Films with (11-20) faces: electron affinity, band gap and ionisation energy

Here are electron affinity, band gap and ionisation energy for 6 films with (11-20) faces. All values come from PBEsol calculations run in VASP 6.6.1.

```
crystal            crystal structure                   film  electron affinity (eV)  band gap (eV)  ionisation energy (eV)
AlBiO3(11-20)                    R-3                  5.0 Å                     3.2          2.720                    5.91
CdGeP2(11-20)                    R3m                  4.0 Å                     4.4          1.258                    5.64
NaYbS2(11-20)                   R-3m                  3.9 Å                     2.7          3.086                    5.76
Ga3In2As4P(11-20)                R3m                  6.1 Å                     4.7          0.310                    5.05
Al3GaInP5(11-20)                 R3m                  7.8 Å                     4.3          1.254                    5.58
ZnHgS2(11-20)                      –  8 Å, S at the surface                     4.5          1.403                    5.87
```

On the whole, crystals with a higher ionisation energy also have a larger band gap, though not every pair follows this. Compare AlBiO3(11-20) with NaYbS2(11-20): ionisation energy is 5.91 eV and 5.76 eV, band gap is 2.720 eV and 3.086 eV. So AlBiO3(11-20) has the higher ionisation energy but the smaller band gap. The 3 crystals that contain phosphorus have a mean band gap of 0.941 eV. For the others the mean is 2.403 eV.